The table below covers 8 films that contain lead. For each one it gives the minimum direct gap, ionisation energy and electron affinity as I computed them with LDA in PySCF. All geometries had been relaxed with PBE before I ran these calculations.

| crystal | crystal structure | film | minimum direct gap (eV) | ionisation energy (eV) | electron affinity (eV) |
|---|---|---|---|---|---|
| Pb4SeS3(10-10) | R-3m | 6.2 Å | 0.424 | 4.95 | 4.57 |
| SnPbSeS(11-20) | R3m | 8.5 Å | 1.086 | 4.87 | 3.94 |
| SnPb2Se2S(11-20) | P3m1 | 4.3 Å | 1.430 | 5.04 | 3.78 |
| Pb2TeS(11-20) | R-3m | 4.4 Å | 1.520 | 5.14 | 3.73 |
| PbTe(001) | rock salt | 19.7 Å | 0.982 | 5.03 | 4.06 |
| GeSn2Pb(11-20) | P3m1 | 4.6 Å | 0.252 | 4.76 | 4.51 |
| CsPbBr3(100) | I4/mcm | 12.5 Å | 2.202 | 6.31 | 4.11 |
| Pb3Te2Se(10-10) | P-3m1 | 11.8 Å | 0.486 | 4.83 | 4.43 |

The electron affinity and the minimum direct gap run against each other fairly well: a larger electron affinity mostly means a smaller minimum direct gap, with some exceptions. I'd point to CsPbBr3(100) and SnPbSeS(11-20) as one exception. The electron affinity is 4.11 eV for CsPbBr3(100) and 3.94 eV for SnPbSeS(11-20), while the minimum direct gap is 2.202 eV for CsPbBr3(100) and 1.086 eV for SnPbSeS(11-20), so the minimum direct gap of CsPbBr3(100) is larger despite its larger electron affinity. The electron affinity ranges from 3.73 eV for Pb2TeS(11-20) up to 4.57 eV for Pb4SeS3(10-10).